**Crystals of space group Cm that contain arsenic and their calculated Poisson's ratio and Debye temperature**

The Poisson's ratio and Debye temperature of the 10 crystals of space group Cm that contain arsenic in the following table are calculated values, obtained with PET-OMat-S as implemented in UPET 0.3.1.

| crystal | Poisson's ratio | elastic Debye temperature (K) |
|---|---|---|
| Ga4BiSbAsP | 0.257 | 250.52 |
| In4SbAsP2 | 0.275 | 239.16 |
| Ga6AsN5 | 0.256 | 500.04 |
| AlInAuAs3 | 0.432 | 134.70 |
| TaNb3As2P2 | 0.265 | 445.79 |
| Ga3SbAsP | 0.231 | 313.91 |
| Ga4SbAsP2 | 0.234 | 330.84 |
| AlInTlAs3 | 0.274 | 235.93 |
| Al4SbAsP2 | 0.259 | 400.65 |
| GaIn4Sb3As2 | 0.277 | 211.55 |

The Debye temperature and the Poisson's ratio tend to move in opposite directions: where the Debye temperature is higher, the Poisson's ratio is mostly lower. This is not without exceptions. TaNb3As2P2, whose Debye temperature of 445.79 K is higher than that of Ga3SbAsP (313.91 K), has a Poisson's ratio of 0.265, which is higher than the 0.231 of Ga3SbAsP. Taken separately, the 3 crystals that contain aluminium average 0.322 in Poisson's ratio, and the rest average 0.256. The series Al4SbAsP2 0.259, Ga4SbAsP2 0.234, In4SbAsP2 0.275 shows no steady trend in the Poisson's ratio down the group. Of all the crystals in the table, AlInAuAs3 shows the highest Poisson's ratio (0.432) and Ga3SbAsP the lowest (0.231).